### Table of maximum atomic spin moment and gap between filled and empty levels for point defects in crystals that contain oxygen

Here we compare 9 point defects in crystals that contain oxygen. For each one the table gives the maximum atomic spin moment and gap between filled and empty levels. The values come from PBEsol+U calculations in VASP 6.6.1. Before these calculations we relax all structures with PBEsol.

| crystal | crystal structure | defect | max. spin moment of an atom (μB) | gap between filled and empty levels (eV) |
|---|---|---|---|---|
| Mg2TiO4 | Imma | P-doped, cell of 28 atoms | 0.317 | 0.000 |
| TaNbV2O10 | P4 | 10% N | 0.451 | 0.000 |
| HfO2 | P2_1/c | 12.5% Cu | 0.452 | 0.000 |
| CaV2O6 | C2/m | W-doped, cell of 27 atoms | 0.517 | 0.246 |
| Zn3CdO4 | Amm2 | 16.7% Cu | 0.749 | 0.719 |
| Ta3VO10 | Pm | 10% F | 1.013 | 0.163 |
| ZrSiO4 | I4_1/a | V-doped, cell of 24 atoms | 1.088 | 1.769 |
| V2CoO6 | C2/m | Mo-doped, cell of 27 atoms | 2.628 | 0.300 |
| La2AlFeO6 | C2/m | 4.17% N | 4.281 | 1.055 |

At the top of the maximum atomic spin moment scale stands La2AlFeO6 with 4.17% N, with 4.281 μB. At the bottom stands P-doped Mg2TiO4, with 0.317 μB. Crystals with a larger gap between filled and empty levels mostly have a larger maximum atomic spin moment as well. An exception is W-doped CaV2O6 against Ta3VO10 with 10% F: W-doped CaV2O6 has the larger gap between filled and empty levels of the two (0.246 eV against 0.163 eV), yet its maximum atomic spin moment of 0.517 μB is smaller than that of Ta3VO10 with 10% F (1.013 μB).